### Results for crystals that contain arsenic: mean nearest-neighbour distance, density and minimum direct gap

For 8 crystals that contain arsenic, the table gives the mean nearest-neighbour distance, density and minimum direct gap calculated with PBEsol in VASP 6.6.1. Unlike the other columns, the mean atomic mass comes directly from the formula.

```
crystal             mean nearest-neighbour distance (Å)  density (g/cm³)  mean atomic mass (u)  minimum direct gap (eV)
In6AsP5 (C222)                                     2.55              4.9                 76.56                     0.41
Al3GaSb2As2 (Cmm2)                                 2.53              4.4                 68.00                     0.43
AlInAs2 (F-43m)                                    2.51              4.8                 72.91                     0.60
Al3In3As2P4 (Cm)                                   2.43              4.1                 58.26                     1.34
Ga3In2As3P2 (Cm)                                   2.43              5.1                 72.55                     0.39
AlGa3As3P (Cm)                                     2.41              4.6                 61.49                     0.90
Li4AsH (I4_1/a)                                    1.97              1.9                 17.28                     1.35
VZnAsO6 (Cm)                                       1.74              4.4                 31.92                     2.18
```

Where the mean atomic mass is higher, the minimum direct gap tends to be smaller. Compared with Ga3In2As3P2, In6AsP5 has the higher mean atomic mass (76.56 u against 72.55 u), yet its minimum direct gap, at 0.41 eV against 0.39 eV, is larger. A mean minimum direct gap of 0.57 eV is found for the 3 crystals that contain gallium, against 1.18 eV for the others. With 2.18 eV, VZnAsO6 has the largest minimum direct gap listed, while Ga3In2As3P2 has the smallest at 0.39 eV.